### Computed mean nearest-neighbour distances of selected crystals of three elements

We calculated the mean nearest-neighbour distances of 8 crystals of three elements with MACE-MPA-0, using MACE. The results are collected in the table. Unlike the other columns, the mean atomic mass is taken from the formula, not from the calculations.

```
crystal           mean atomic mass (u)  mean nearest-neighbour distance (Å)
Hf2TaC3 (I4/mmm)                  95.7                                 2.26
AlB3P4 (P-43m)                    22.9                                 2.03
Y2Pb2O7 (Fd-3m)                   64.0                                 2.29
CdSnO3 (R3m)                      55.8                                 2.17
Mg4Ta2O9 (P-3c1)                  40.2                                 1.99
HfTi3O8 (Pmmm)                    37.5                                 1.98
InTlF6 (R-3)                      54.1                                 2.12
AlAg6As (Pmm2)                    93.6                                 2.88
```

Of the crystals in the table, AlAg6As has the largest mean nearest-neighbour distance (2.88 Å) and HfTi3O8 the smallest (1.98 Å). As a rule, the mean nearest-neighbour distance is larger where the mean atomic mass is higher, though the rule is not strict. One exception is Hf2TaC3. Its mean atomic mass is higher than that of Y2Pb2O7 (95.7 u against 64.0 u), and still its mean nearest-neighbour distance, at 2.26 Å, is smaller than that of Y2Pb2O7, at 2.29 Å.